Calculated minimum direct gap and effective electron mass of crystals of four elements

This table gives the minimum direct gap and effective electron mass of 13 crystals of four elements, as obtained from PBEsol calculations carried out in SIESTA.

| crystal | structure | minimum direct gap (eV) | electron mass (mₑ) |
|---|---|---|---|
| ZnCdW2O8 | P2 | 2.89 | 1.79 |
| LaScAl2O6 | I-42m | 3.09 | 1.28 |
| La2CdSiO6 | R-3 | 4.08 | 0.62 |
| LaY2AlO6 | P3m1 | 3.27 | 0.57 |
| Sc2AlInO6 | P-6m2 | 2.72 | 0.55 |
| HfSi2GeO8 | I-4 | 2.32 | 0.42 |
| YCuSO | R3m | 1.23 | 0.34 |
| Na2YTe2F | Cmmm | 1.19 | 0.32 |
| Cs4CdPb3Br12 | Im-3m | 2.31 | 0.28 |
| BaAgTeF | P4/nmm | 1.71 | 0.24 |
| YScIn2N4 | C2/m | 1.97 | 0.20 |
| MgCd3Se2S2 | Cmm2 | 1.28 | 0.13 |
| GaInHgSe4 | Aem2 | 0.41 | 0.07 |

Looking down the table, one sees that the effective electron mass mostly follows the minimum direct gap: crystals with a larger minimum direct gap usually have a larger effective electron mass. The trend does not hold for YScIn2N4 and YCuSO. Although YScIn2N4 has the larger minimum direct gap of the two (1.97 eV against 1.23 eV), its effective electron mass is smaller than that of YCuSO (0.20 mₑ against 0.34 mₑ). The minimum direct gap is largest for La2CdSiO6 (4.08 eV) and smallest for GaInHgSe4 (0.41 eV). If the table is split into the 3 crystals that contain lanthanum and the others, the mean minimum direct gap is 3.48 eV for the first group and 1.80 eV for the second.